## Crystals of three elements, calculated mean nearest-neighbour distance, formation energy and density of states near the Fermi level

Calculations with PBE in SIESTA were carried out for 9 crystals of three elements. The table lists the resulting mean nearest-neighbour distance, formation energy and density of states near the Fermi level.

```
crystal	mean nearest-neighbour distance (Å)	formation energy (eV/atom)	DOS within 0.2 eV of the Fermi level (states/eV per atom)
Ca6MgAu (C2/m)	3.196	-0.1771	1.111
GaCd6Bi (R-3m)	3.016	0.0828	0.390
Al3NiRu3 (Cm)	2.528	-0.4336	0.744
Si6GeC3 (R3m)	1.987	0.3320	0.156
LiScC2 (P4/nmm)	1.784	-0.3476	0.220
SrHgF3 (R3c)	2.465	-2.7144	0.355
Co2PtSi6 (I4/mmm)	2.347	-0.4317	0.282
Si4Ge3C3 (Imm2)	2.091	0.6562	0.195
AlCuAg2 (Pmm2)	2.750	-0.0462	0.326
```

Of all entries, Ca6MgAu had the highest density of states near the Fermi level (1.111 states/eV per atom) and Si6GeC3 the lowest (0.156 states/eV per atom). In most cases, the crystals with the larger mean nearest-neighbour distance also showed the higher density of states near the Fermi level. The trend did not hold for GaCd6Bi compared with Al3NiRu3. Although GaCd6Bi had the larger mean nearest-neighbour distance (3.016 Å versus 2.528 Å), its density of states near the Fermi level (0.390 states/eV per atom) was lower than that of Al3NiRu3 (0.744 states/eV per atom).